With PBEsol in GPAW 26.7.0, the volume per atom, Debye temperature and Young's modulus were calculated for 15 crystals of space group I-4. The results are listed in the table.

```
crystal,volume per atom (Å³),elastic Debye temperature (K),Young's modulus (GPa)
Hf2SiGeO8,10.04,545.4,265.47
YTaSiGeO8,10.27,516.0,203.23
BaSrHfTiO6,13.15,529.9,248.68
AlAsO4,16.44,320.7,41.01
Ba2WTeO8,16.63,268.0,66.13
VBS4,19.31,254.7,29.75
CdCuAgSiSe4,23.42,221.1,53.91
Zn2GeSnAs4,23.70,293.9,89.59
MgCdGe2As4,24.80,267.6,69.87
HgAl2Se4,25.35,218.7,50.94
MgHgSn2As4,27.83,216.4,58.02
AlGaAg2Te4,29.77,191.7,48.56
GaCuHg2Te4,30.38,174.7,50.55
InTlTe5,33.20,148.0,34.61
HfSnTe4,35.86,103.1,17.03
```

Of all entries, the volume per atom of HfSnTe4 is largest (35.86 Å³). That of Hf2SiGeO8 is smallest (10.04 Å³). Crystals with a higher Debye temperature mostly have a smaller volume per atom. This is a tendency, not a strict rule. Zn2GeSnAs4 is an exception. Its Debye temperature is higher than that of VBS4 (293.9 K against 254.7 K). Yet its volume per atom, 23.70 Å³, is larger than that of VBS4, 19.31 Å³.